Listed below are density of states near the Fermi level, mean nearest-neighbour distance and surface energy of 11 films that contain molybdenum. Every value was calculated with LDA using CP2K.

| crystal | crystal structure | film | DOS within 0.2 eV of the Fermi level (states/eV per atom) | mean nearest-neighbour distance (Å) | surface energy (J/m²) |
|---|---|---|---|---|---|
| TiMo(010) | Cmmm | 4.6 Å | 1.032 | 2.6042 | 2.7 |
| CoNiMo2(110) | Pmmm | 8.6 Å | 0.956 | 2.5006 | 3.0 |
| Ti2AlMo(110) | Heusler | 11.1 Å | 0.938 | 2.6340 | 2.4 |
| TiMo2S4(010) | C2/m | 6.3 Å | 0.785 | 2.3237 | 1.4 |
| Mo2C(010) | Pbcn | 9.0 Å | 0.672 | 2.0582 | 3.6 |
| AlMoB(001) | Cmcm | 4.6 Å | 0.645 | 2.1156 | 3.2 |
| TiMoSi4(110) | F222 | 4.0 Å | 0.630 | 2.5156 | 2.3 |
| VMoN2(10-10) | P-3m1 | 7.2 Å | 0.626 | 2.0013 | 2.7 |
| Co2MoB4(100) | Immm | 7.6 Å | 0.503 | 1.8931 | 3.6 |
| MoC(11-20) | WC type | 8.8 Å | 0.449 | 2.1067 | 4.0 |
| ZrTiMo2C4(010) | C2/m | 4.6 Å | 0.414 | 2.0652 | 3.5 |

Crystals with a higher density of states near the Fermi level mostly have a larger mean nearest-neighbour distance as well, though not without exceptions. TiMo2S4(010) runs against this: its density of states near the Fermi level is higher than that of TiMoSi4(110) (0.785 states/eV per atom against 0.630 states/eV per atom), yet its mean nearest-neighbour distance, 2.3237 Å, is smaller than the 2.5156 Å of TiMoSi4(110). The 3 crystals that contain carbon have a mean density of states near the Fermi level of 0.512 states/eV per atom, the others one of 0.764 states/eV per atom.